# Calculated band gap, mean nearest-neighbour distance and effective hole mass of crystals that contain potassium

The table lists the band gap, mean nearest-neighbour distance and effective hole mass of 15 crystals that contain potassium, calculated with PBE in the unnamed plane-wave code.

\begin{tabular}{lrrrr}
\hline
crystal & structure & band gap (eV) & mean nearest-neighbour distance (Å) & hole mass (mₑ) \\
\hline
KSc2TaO6 & P4mm & 1.943 & 2.079 & 1.90 \\
K3MoCl6 & Fm-3m & 1.608 & 2.776 & 2.90 \\
KGaF4 & I-4m2 & 5.251 & 1.977 & 4.30 \\
KAlF4 & I-4m2 & 6.429 & 1.892 & 4.20 \\
K5LiS6 & Amm2 & 1.342 & 2.598 & 2.22 \\
KIn2AgS4 & I-4 & 0.922 & 2.582 & 2.34 \\
K3MoBr6 & Fm-3m & 1.547 & 2.939 & 2.45 \\
KLiNbSbO6 & R3 & 2.421 & 2.064 & 2.25 \\
KSn2Cl5 & I4/mcm & 3.002 & 2.765 & 1.69 \\
K2Na2H4SeS3 & Cm & 2.764 & 1.881 & 0.98 \\
RbKLu2S4 & C2/m & 2.343 & 2.848 & 0.51 \\
K2ZnSiSe4 & I-4 & 2.210 & 2.588 & 0.75 \\
KBa4P3O & I4/mcm & 1.280 & 2.677 & 0.83 \\
KLaHf2O6 & C2/m & 3.810 & 2.109 & 2.17 \\
K3MoI6 & Fm-3m & 1.405 & 3.169 & 2.17 \\
\hline
\end{tabular}

Sorting the crystals by mean nearest-neighbour distance leaves the effective hole mass without any clear order, so the two appear unrelated in this set.